# Table of band gaps for crystals of space group Pc

The table below lists the band gaps of 13 crystals of space group Pc, as calculated with HSE06@PBE in GPAW 26.7.0. These calculations were based on structures that had earlier been relaxed with PBEsol. The column of mean atomic mass followed from the formula alone and was not part of the calculated results.

```
crystal         band gap (eV)  mean atomic mass (u)
Na2BeSiO4               6.351                  18.4
Li2AlGaO4               5.864                  21.8
Li2Ga2SO3               4.384                  29.2
Al3InO6                 5.241                  29.2
MgZnO2                  3.718                  30.4
Li2Ga2S3O               4.093                  33.2
Nb2AsPO8                3.832                  35.0
TaAlO4                  5.232                  45.3
AlGaAg2O4               1.986                  47.1
HfGeO4                  5.510                  52.5
Al3Ga3Sb2As2P2          1.524                  62.1
Ga3AlAs4                1.432                  67.0
Pt2GeCO2                1.298                  84.5
```

The table showed a tendency for the band gap to be smaller in crystals where the mean atomic mass was higher. Compared with MgZnO2, HfGeO4 had a higher mean atomic mass, 52.5 u against 30.4 u, and yet a larger band gap, 5.510 eV against 3.718 eV, contrary to the tendency. A mean band gap of 2.263 eV was found for the 3 crystals that contain arsenic, against 4.368 eV for the rest.